# Computed electron affinity and band gap across a set of sheets that contain sulfur

This table reports the electron affinity and band gap of 6 sheets that contain sulfur, calculated with vdW-DF-C09 using SIESTA.

\begin{tabular}{lrrr}
\hline
crystal & form & electron affinity (eV) & band gap (eV) \\
\hline
Sn3Se2S4 & 2 layers & 5.5 & 0.815 \\
ZrHf2S6 & single layer & 5.3 & 1.012 \\
InS & 3 layers & 4.7 & 1.191 \\
In2SeS & single layer & 4.5 & 1.820 \\
GaS & 2 layers & 3.7 & 2.150 \\
GeS & single layer & 3.3 & 1.466 \\
\hline
\end{tabular}

- Of all entries, GeS has the smallest electron affinity at 3.3 eV, whereas Sn3Se2S4 reaches 5.5 eV, the largest electron affinity listed.
- Crystals with a larger electron affinity tend to have a smaller band gap.
- An exception is In2SeS: its electron affinity (4.5 eV) is larger than that of GeS (3.3 eV), yet its band gap, 1.820 eV, is larger than that of GeS (1.466 eV).